## Calculated density and formation energy for crystals that contain copper

We ran PET-OMat-S calculations in UPET 0.3.1 for 9 crystals that contain copper, and the table gives their density and formation energy.

```
crystal        structure  density (g/cm³)  formation energy (eV/atom)
CuW            CsCl type             14.7                        0.62
Ta2CuRu           P4/mmm             14.1                       −0.06
Ni3Cu3Ir2           P2/c             12.6                        0.08
In2Ni6CuAu3         Pmm2             10.6                        0.03
Cu7Ag4AuSn4        P-43m              9.6                        0.04
Ni2CuSn            Pm-3m              9.3                       −0.03
Cu3TeSe             P4mm              7.3                       −0.09
Sr2CaMgCu4As4       C2/m              5.3                       −0.67
Ti2Al2Cu             R3m              4.5                       −0.07
```

- In most pairs, the crystal with the higher formation energy also has the higher density.
- An exception appears with Cu7Ag4AuSn4 (formation energy 0.04 eV/atom, density 9.6 g/cm³) and Ta2CuRu (formation energy −0.06 eV/atom, density 14.1 g/cm³): the crystal with the higher formation energy, Cu7Ag4AuSn4, has the lower density.
- CuW tops the table in density with 14.7 g/cm³, while Ti2Al2Cu comes last with 4.5 g/cm³.